The change in volume per atom and distance to the site's neighbours of 7 tin-doped crystals were computed with PBEsol in VASP. The table collects the results.

```json
[
  {"crystal": "AlFe2O4", "crystal structure": "spinel", "defect": "Sn-doped, cell of 28 atoms", "change in volume (%)": 3.3, "mean distance to neighbours (Å)": 1.98},
  {"crystal": "SrGaSiH", "crystal structure": "P3m1", "defect": "Sn-doped, cell of 36 atoms", "change in volume (%)": 1.7, "mean distance to neighbours (Å)": 1.98},
  {"crystal": "AlGaCu2O4", "crystal structure": "P-3m1", "defect": "Sn-doped, cell of 32 atoms", "change in volume (%)": 4.1, "mean distance to neighbours (Å)": 2.08},
  {"crystal": "CuCrO2", "crystal structure": "C2/m", "defect": "Sn-doped, cell of 32 atoms", "change in volume (%)": 4.0, "mean distance to neighbours (Å)": 2.09},
  {"crystal": "BP", "crystal structure": "Imm2", "defect": "Sn-doped, −1.2% biaxial strain in the (110) plane, cell of 32 atoms", "change in volume (%)": 1.3, "mean distance to neighbours (Å)": 2.17},
  {"crystal": "Mg3Sb2", "crystal structure": "P-3m1", "defect": "Sn-doped, cell of 30 atoms", "change in volume (%)": 0.0, "mean distance to neighbours (Å)": 2.91},
  {"crystal": "Na3Sb", "crystal structure": "P6_3/mmc", "defect": "Sn-doped, cell of 24 atoms", "change in volume (%)": 1.1, "mean distance to neighbours (Å)": 3.31}
]
```

The change in volume per atom tends to fall as the distance to the site's neighbours rises. For Sn-doped CuCrO2 and Sn-doped SrGaSiH the order is not as expected. Sn-doped CuCrO2 has a larger distance to the site's neighbours (2.09 Å against 1.98 Å) and a larger change in volume per atom (4.0 % against 1.7 %). For the 3 crystals that contain oxygen, the mean distance to the site's neighbours is 2.05 Å, against 2.59 Å for the rest.